For 7 crystals of space group R-3c that contain fluorine we calculated the lattice parameter c and volume per atom with PBE, using Quantum ESPRESSO. The results are collected in the table below. The mean atomic mass is not a calculated quantity but follows directly from the chemical formula.

| crystal | c (Å) | mean atomic mass (u) | volume per atom (Å³) |
|---|---|---|---|
| CsSrF3 | 16.579 | 55.50 | 22.25 |
| TlF3 | 15.365 | 65.34 | 17.44 |
| K3CO3F | 16.412 | 24.54 | 16.97 |
| InF3 | 14.532 | 42.95 | 16.37 |
| IrF3 | 13.923 | 62.30 | 12.85 |
| GaF3 | 13.268 | 31.68 | 12.52 |
| AlF3 | 12.640 | 20.99 | 11.78 |

The volume per atom and the lattice parameter c broadly increase together across the table. This tendency is not without exceptions. TlF3 has a larger volume per atom than K3CO3F (17.44 Å³ against 16.97 Å³), yet its lattice parameter c is smaller (15.365 Å against 16.412 Å). In the series AlF3 12.640 Å, GaF3 13.268 Å, InF3 14.532 Å, TlF3 15.365 Å, in which a single element is replaced by the next one down its group, the lattice parameter c increases at each step.

PBE usually gives volumes slightly larger than measured, and so densities slightly too low.